# Formation energy, band gap and volume per atom calculated for crystals that contain scandium

Listed here are 10 crystals that contain scandium together with their formation energy, band gap and volume per atom, which were obtained from WC calculations in GPAW 26.7.0. The column of mean atomic masses is derived from the formulas rather than computed.

| crystal | structure | formation energy (eV/atom) | band gap (eV) | volume per atom (Å³) | mean atomic mass (u) |
|---|---|---|---|---|---|
| Sc3InN | Pm-3m | -1.24 | 0.00 | 17.2 | 53 |
| ScAlAs2 | P4/mmm | -0.75 | 0.00 | 19.4 | 55 |
| Sc3C2Cl | P-3m1 | -1.08 | 0.39 | 14.6 | 32 |
| ScAlN2 | R-3m | -1.64 | 0.71 | 9.8 | 25 |
| ScPO4 | Cmmm | -2.51 | 1.22 | 9.6 | 23 |
| ScIn3O6 | R3 | -2.11 | 2.15 | 12.4 | 49 |
| ScTaO4 | Cmmm | -3.21 | 2.54 | 11.8 | 48 |
| ScGa3O6 | R3 | -2.32 | 3.17 | 10.4 | 35 |
| YScO3 | P3m1 | -3.57 | 3.64 | 12.0 | 36 |
| ScGaO3 | R-3c | -2.60 | 3.77 | 10.5 | 33 |

The lowest formation energy is found for YScO3 (-3.57 eV/atom), the highest formation energy for ScAlAs2 (-0.75 eV/atom). Moving to entries with a larger band gap, one usually finds that the formation energy is lower. This does not hold for Sc3C2Cl compared with Sc3InN. With a larger band gap, 0.39 eV versus 0.00 eV, Sc3C2Cl nonetheless has a higher formation energy, -1.08 eV/atom versus -1.24 eV/atom. The 6 crystals that contain oxygen have a mean formation energy of -2.72 eV/atom, compared with -1.18 eV/atom for the rest.